## Films that contain tin compared by ionisation energy, electron affinity and minimum direct gap

The table below holds calculated values of ionisation energy, electron affinity and minimum direct gap for 6 films that contain tin. All of them come from r2SCAN+rVV10 runs in the unnamed code.

| crystal | crystal structure | film | ionisation energy (eV) | electron affinity (eV) | minimum direct gap (eV) |
|---|---|---|---|---|---|
| SnPb2Te2Se(10-10) | P-3m1 | 7.8 Å | 4.96 | 4.142 | 0.910 |
| SnPbSeS(11-20) | R3m | 6.4 Å | 4.35 | 3.935 | 0.811 |
| HfSnO4(010) | Cmmm | 13.8 Å | 7.67 | 5.223 | 2.547 |
| CaSnO3(11-20) | R-3 | 5.5 Å | 6.30 | 3.509 | 2.873 |
| Si2Sn(11-20) | P3m1 | 6.2 Å, H-capped | 4.90 | 3.243 | 1.657 |
| Ba4CdHgSn2(10-10) | R-3m | 3.5 Å | 2.59 | 2.347 | 0.569 |

- The minimum direct gap peaks at 2.873 eV for CaSnO3(11-20) and bottoms out at 0.569 eV for Ba4CdHgSn2(10-10).
- The table shows a tendency for the ionisation energy to increase with the minimum direct gap.
- Compare CaSnO3(11-20) with HfSnO4(010): CaSnO3(11-20) has the larger minimum direct gap (2.873 eV versus 2.547 eV) but the lower ionisation energy (6.30 eV versus 7.67 eV).